**Product of resistivity and mean free path, Drude plasma energy and maximum atomic spin moment for a set of crystals that contain nickel**

This table gives the product of resistivity and mean free path, Drude plasma energy and maximum atomic spin moment of 7 crystals that contain nickel. The figures were calculated, using PBEsol within VASP.

```
crystal     structure  resistivity × mean free path (×10⁻¹⁶ Ω m²)  Drude plasma energy (eV)  max. spin moment of an atom (μB)
NiCu2Ru        I4/mmm                                       11.67                      3.43                             0.971
CoNi2Cu         I-4m2                                        6.92                      5.84                             1.664
Ni3Cu           P-6m2                                        6.38                      5.62                             0.633
CoNi2Cu          P3m1                                        6.49                      5.84                             1.625
CoNiRu2          Pmm2                                        6.28                      5.26                             1.260
Co2NiRh          P3m1                                        6.74                      5.76                             1.715
AlCoNi   half-Heusler                                        8.89                      5.41                             1.309
```

Of the crystals listed, Co2NiRh has the largest maximum atomic spin moment (1.715 μB) and Ni3Cu the smallest (0.633 μB). There is a tendency, rather than a strict rule, for a higher Drude plasma energy to accompany a larger maximum atomic spin moment. One case running against this is Ni3Cu, whose Drude plasma energy (5.62 eV) exceeds that of CoNiRu2 (5.26 eV) while its maximum atomic spin moment (0.633 μB) is smaller than that of CoNiRu2 (1.260 μB).